Table of lattice parameter a and maximum zone-centre phonon frequency without LO shift for crystals of space group P4mm that contain boron

The table below lists the lattice parameter a and maximum zone-centre phonon frequency without LO shift of 14 crystals of space group P4mm that contain boron, calculated with MACE-MPA-0 in MACE 0.3.16. The mean atomic mass follows from the formula alone and is not computed.

```
crystal      mean atomic mass (u)  a (Å)  max. phonon at Γ, no LO shift (cm⁻¹)
Hf2Pt3Ir3B2                154.05  3.950                                 683.5
Ta2Pt3Ir3B2                154.54  3.870                                 697.0
Ti2Pt3Ir3B2                127.93  3.894                                 716.9
Mn2Pt3Ir3B2                129.34  4.120                                 733.7
ZrFeBC                      42.47  3.404                                 869.7
ScFeBC                      30.91  3.415                                1049.0
LuFeBC                      63.41  3.550                                1053.3
YFeBC                       41.89  3.616                                1067.0
ScCoBC                      31.68  3.412                                1123.6
LaB5P                       31.99  4.235                                1156.3
LaB5C                       29.28  4.166                                1289.1
YB5C                        22.14  4.123                                1332.2
GdB5C                       31.90  4.115                                1347.2
CeB5C                       29.45  4.106                                1363.0
```

In general, the higher the mean atomic mass, the lower the maximum zone-centre phonon frequency without LO shift, although the trend is not strict. The trend does not hold for every pair. LaB5P has the higher mean atomic mass (31.99 u against 30.91 u), yet its maximum zone-centre phonon frequency without LO shift is higher than that of ScFeBC (1156.3 cm⁻¹ against 1049.0 cm⁻¹). Of the crystals in the table, 4 contain iridium. Their mean maximum zone-centre phonon frequency without LO shift is 707.8 cm⁻¹, against 1165.0 cm⁻¹ for the others. The highest maximum zone-centre phonon frequency without LO shift in the table belongs to CeB5C, with 1363.0 cm⁻¹. The lowest belongs to Hf2Pt3Ir3B2, with 683.5 cm⁻¹.